**Notes on minimum direct gap and electronic permittivity in crystals of space group P-3m1**

Below are 8 crystals of space group P-3m1 with their minimum direct gap and electronic permittivity. All values were calculated in Quantum ESPRESSO at the PBEsol level. Before these runs the structures were relaxed with a different method, PBE.

| crystal | minimum direct gap (eV) | electronic relative permittivity |
|---|---|---|
| Rb3BrCl2 | 4.374 | 2.701 |
| Cs3BrCl2 | 4.533 | 2.846 |
| Y2O3 | 4.305 | 4.477 |
| La2O3 | 3.882 | 4.806 |
| SrMg2N2 | 1.669 | 6.217 |
| Y2InN3 | 1.943 | 9.269 |
| Sc2InN3 | 2.059 | 9.667 |
| Sc2GaN3 | 1.951 | 9.809 |

Of all entries, Cs3BrCl2 shows the largest minimum direct gap (4.533 eV) and SrMg2N2 the smallest (1.669 eV). There is a general tendency here for a larger minimum direct gap to go with a lower electronic permittivity. Sc2InN3 goes against this: its minimum direct gap is larger than that of SrMg2N2 (2.059 eV against 1.669 eV), yet its electronic permittivity of 9.667 is higher than the 6.217 of SrMg2N2. Mean minimum direct gap: 1.905 eV for the 4 crystals that contain nitrogen, 4.274 eV for the rest.